Listed below are 18 crystals that contain calcium together with their density, mean nearest-neighbour distance and formation energy, as calculated with PET-OMat-S+D3(BJ) using UPET. The mean atomic mass requires no calculation, since it is determined by the formula alone.

<table>
<tr><th>crystal</th><th>density (g/cm³)</th><th>mean nearest-neighbour distance (Å)</th><th>formation energy (eV/atom)</th><th>mean atomic mass (u)</th></tr>
<tr><td>CaB6 (Pm-3m)</td><td>2.51</td><td>1.85</td><td>-0.410</td><td>15</td></tr>
<tr><td>SrCaH4 (P4/mmm)</td><td>2.50</td><td>2.39</td><td>-0.602</td><td>22</td></tr>
<tr><td>CaZn2SeS2 (P3m1)</td><td>3.65</td><td>2.40</td><td>-1.099</td><td>52</td></tr>
<tr><td>CaBe2As2 (P-3m1)</td><td>4.04</td><td>2.42</td><td>-0.615</td><td>42</td></tr>
<tr><td>CaCdCl4 (C2/m)</td><td>3.10</td><td>2.68</td><td>-2.009</td><td>49</td></tr>
<tr><td>Ca2Mg4Se3S3 (P2/m)</td><td>3.49</td><td>2.69</td><td>-1.665</td><td>43</td></tr>
<tr><td>CaSc2Te2Se2 (P2/m)</td><td>4.69</td><td>2.75</td><td>-1.565</td><td>78</td></tr>
<tr><td>CaMg2Se3 (P-3m1)</td><td>4.16</td><td>2.76</td><td>-1.546</td><td>54</td></tr>
<tr><td>Ca3Ag3As2P (P-62c)</td><td>5.71</td><td>2.76</td><td>-0.813</td><td>69</td></tr>
<tr><td>Na2CaSe2 (Ibam)</td><td>2.82</td><td>2.80</td><td>-1.310</td><td>49</td></tr>
<tr><td>Ca3AsCl3 (Pm-3m)</td><td>2.70</td><td>2.85</td><td>-2.210</td><td>43</td></tr>
<tr><td>CaBr2 (Pnnm)</td><td>3.45</td><td>2.88</td><td>-2.330</td><td>67</td></tr>
<tr><td>SrCa2MgSi2 (Pmc2_1)</td><td>2.69</td><td>2.91</td><td>-0.411</td><td>41</td></tr>
<tr><td>Ca2AsI (P3m1)</td><td>3.52</td><td>2.94</td><td>-1.480</td><td>70</td></tr>
<tr><td>CaCdI4 (C2/m)</td><td>4.85</td><td>3.04</td><td>-1.401</td><td>110</td></tr>
<tr><td>CaCdI4 (P2/m)</td><td>4.88</td><td>3.04</td><td>-1.402</td><td>110</td></tr>
<tr><td>Ca2SbI (P3m1)</td><td>3.63</td><td>3.07</td><td>-1.325</td><td>82</td></tr>
<tr><td>CaPb3I8 (P-3m1)</td><td>5.63</td><td>3.17</td><td>-1.197</td><td>140</td></tr>
</table>

The table shows a tendency for the density to be higher in crystals whose mean atomic mass is higher. The comparison of CaBr2 with CaBe2As2 departs from the trend: the mean atomic mass is 67 u for CaBr2 and 42 u for CaBe2As2, but the density is 3.45 g/cm³ and 4.04 g/cm³, so CaBr2 has the lower value. Density equals mean atomic mass over volume per atom, so the larger volume per atom of CaBr2, 32.04 Å³ against 17.08 Å³ for CaBe2As2, makes it the less dense crystal despite its heavier atoms. Ca2AsI and CaMg2Se3 form a further exception: the higher mean atomic mass belongs to Ca2AsI (70 u compared with 54 u), yet its density is lower (3.52 g/cm³ compared with 4.16 g/cm³). Ca2AsI is less dense than CaMg2Se3 even though its atoms are heavier. The reason is that they occupy more room, 33.26 Å³ per atom against 21.66 Å³ for CaMg2Se3. The highest density in the table belongs to Ca3Ag3As2P (5.71 g/cm³), the lowest to SrCaH4 (2.50 g/cm³). The mean density is 4.50 g/cm³ among the 5 crystals that contain iodine and 3.50 g/cm³ among the others. Calculations such as these cannot establish that every crystal here can be made, and some of the crystals exist only on paper.